# Crystals that contain silicon and their calculated band gap and effective hole mass

The following table contains band gap and effective hole mass for 14 crystals that contain silicon. The values were calculated with Quantum ESPRESSO at the PBEsol level. The crystal structures were relaxed beforehand with PBE. The mean atomic mass is not a result of the calculations but follows directly from the formula.

\begin{tabular}{lrrrr}
\hline
crystal & structure & mean atomic mass (u) & band gap (eV) & hole mass (mₑ) \\
\hline
SiGe & wurtzite & 50.36 & 0.318 & 0.151 \\
VCoSi & half-Heusler & 45.99 & 0.545 & 0.693 \\
TiNiSi & half-Heusler & 44.88 & 0.751 & 1.120 \\
HfSi4PbN8 & P1 & 43.58 & 0.901 & 1.165 \\
TiSiO4 & Cmmm & 23.32 & 1.045 & 1.856 \\
TiSiC2 & R3m & 24.99 & 1.220 & 1.384 \\
ZrSi5N8 & R-3m & 24.55 & 1.483 & 0.615 \\
HfSi5N8 & R-3m & 30.78 & 1.824 & 0.607 \\
SiC & wurtzite & 20.05 & 2.151 & 0.721 \\
Hf3Si3N8 & P-6 & 52.27 & 2.188 & 3.332 \\
SiGe3O8 & C2 & 31.16 & 3.592 & 2.917 \\
Zr2SiGeO8 & I-4 & 34.26 & 3.930 & 1.540 \\
Zr2HfSiO8 & I-4 & 43.08 & 4.048 & 2.164 \\
Si2CO6 & C2 & 18.24 & 6.006 & 2.663 \\
\hline
\end{tabular}

- Where the band gap is larger, the effective hole mass is, as a rule, larger too.
- Against this trend, the effective hole mass of HfSi5N8 (0.607 mₑ) is smaller than that of TiNiSi (1.120 mₑ), even though the band gap of HfSi5N8 (1.824 eV) is larger than that of TiNiSi (0.751 eV).
- Although SiC and Hf3Si3N8 have almost equal band gaps, 2.151 eV and 2.188 eV, their effective hole masses are clearly different, at 0.721 mₑ and 3.332 mₑ.